## Work function and density of states near the Fermi level in a set of films with (010) faces

Using VASP with r2SCAN, we calculated the work function and density of states near the Fermi level for 7 films with (010) faces. The table shows what came out. The crystal structures had been relaxed with PBE before these calculations.

| crystal | crystal structure | film | work function (eV) | DOS within 0.2 eV of the Fermi level (states/eV per atom) |
|---|---|---|---|---|
| Ti2Al3Cu(010) | Cm | 3.8 Å | 4.035 | 1.01 |
| W3Mo2(010) | Fmmm | 4.5 Å | 4.565 | 0.92 |
| Ta2AsP(010) | Imm2 | 5.1 Å | 4.608 | 0.75 |
| WSiGe(010) | Fmm2 | 7.0 Å | 4.407 | 0.59 |
| TaNb3AsP3(010) | Cm | 6.7 Å | 4.821 | 0.54 |
| PdSe2(010) | Pa-3 | 12.5 Å | 5.050 | 0.42 |
| CuAsS(010) | Pnma | 3.8 Å | 5.141 | 0.17 |

CuAsS(010) has the largest work function here, 5.141 eV, while Ti2Al3Cu(010) has the smallest work function, 4.035 eV. Crystals with a larger work function mostly have a lower density of states near the Fermi level. The tendency does not hold everywhere. Compare W3Mo2(010) and WSiGe(010): the work function is 4.565 eV for W3Mo2(010) and 4.407 eV for WSiGe(010), while the density of states near the Fermi level is 0.92 states/eV per atom for W3Mo2(010) and 0.59 states/eV per atom for WSiGe(010), so the density of states near the Fermi level of W3Mo2(010) is higher. The 3 crystals that contain arsenic have a mean work function of 4.857 eV, the others one of 4.514 eV.